# Computed minimum direct gaps in crystals that contain vanadium

For 6 crystals that contain vanadium, the minimum direct gaps were calculated with LDA in GPAW 26.7.0, and the results are collected in the table. The geometries come from an earlier relaxation with PBE. Mean atomic masses are given for reference. They follow from the chemical formulas and are not results of the calculations.

| crystal | structure | mean atomic mass (u) | minimum direct gap (eV) |
|---|---|---|---|
| V3In3N8 | P-6 | 43.52 | 0.9 |
| VGaC2 | P3m1 | 36.17 | 1.2 |
| V3Ga3N8 | P-6 | 33.86 | 0.7 |
| VAlO4 | I-4m2 | 23.65 | 0.7 |
| VCoSi | half-Heusler | 45.99 | 1.0 |
| VGaO4 | Cmmm | 30.78 | 0.3 |

The minimum direct gap ranges from 0.3 eV for VGaO4 to 1.2 eV for VGaC2. As a rule, the crystals with the higher mean atomic mass are also those whose minimum direct gap is larger. One counterexample is V3In3N8, whose mean atomic mass of 43.52 u is higher than that of VGaC2 (36.17 u), although its minimum direct gap, 0.9 eV, is smaller than the 1.2 eV of VGaC2.